Table of formation energy and mean nearest-neighbour distance for crystals that contain oxygen

For 9 crystals that contain oxygen, the formation energy and mean nearest-neighbour distance were calculated with LDA using the unnamed code, and the results are given below. The mean atomic mass is not a calculated result but follows from the formula.

```
crystal           structure  mean atomic mass (u)  formation energy (eV/atom)  mean nearest-neighbour distance (Å)
Ti3NbO8                Cmmm                  30.4                       −3.10                               2.0647
SiPbO3     cubic perovskite                  56.7                       −2.19                               1.9883
NbSi3O8                Cmmm                  25.4                       −2.32                               1.8355
Ba2ScHfO6             Fm-3m                  59.4                       −3.43                               2.2239
Ba2ScTiO6             Fm-3m                  46.3                       −3.36                               2.1371
BaSiO3     cubic perovskite                  42.7                       −2.98                               2.0265
NbGe3O8                Cmmm                  36.6                       −1.79                               1.9730
Ba2ScZrO6             Fm-3m                  50.7                       −3.41                               2.2345
SrSiO3     cubic perovskite                  32.7                       −3.22                               1.9587
```

Where the mean nearest-neighbour distance is larger, the formation energy is mostly lower. Compare SiPbO3 and SrSiO3: the mean nearest-neighbour distance is 1.9883 Å for SiPbO3 and 1.9587 Å for SrSiO3, while the formation energy is −2.19 eV/atom and −3.22 eV/atom. So the crystal with the larger mean nearest-neighbour distance here has the higher formation energy. The mean nearest-neighbour distance is largest for Ba2ScZrO6 (2.2345 Å) and smallest for NbSi3O8 (1.8355 Å). Although their mean nearest-neighbour distances are close (1.9730 Å for NbGe3O8, 1.9587 Å for SrSiO3), the formation energy of NbGe3O8 is −1.79 eV/atom and that of SrSiO3 is −3.22 eV/atom.